The values below are calculated, not measured. They give the volume per atom and density of 9 crystals that contain vanadium, from PET-OMat-S runs in UPET. Some of these crystals exist only on paper. Calculations like these do not show which ones can be made.

```
crystal             volume per atom (Å³)  density (g/cm³)
VMnC2 (Amm2)                       8.070              6.7
Nb2VN3 (Immm)                     10.372              7.4
ZrHfV2O8 (P422)                   10.636              6.5
VCo2NiSi2 (P2_1/m)                11.544              6.8
VSnN2 (R-3m)                      12.280              6.7
NbVO4 (I-4m2)                     12.914              4.5
V2MnAuO7 (C2)                     13.666              5.1
V6AlSb (Pm-3)                     14.552              6.5
BaVSe3 (P6_3/mmc)                 25.650              5.5
```

The volume per atom ranges from 8.070 Å³ for VMnC2 to 25.650 Å³ for BaVSe3. The volume per atom and the density tend to move in opposite ways. A larger volume per atom usually comes with a lower density. ZrHfV2O8 and VSnN2 are a counterexample. With 12.280 Å³ against 10.636 Å³, VSnN2 has the larger volume per atom. But its density is higher: 6.7 g/cm³, against 6.5 g/cm³ for ZrHfV2O8. The density of a crystal follows from two numbers. One is the mean atomic mass in u. The other is the volume per atom in Å³. Their ratio, times 1.6605, is the density in g/cm³.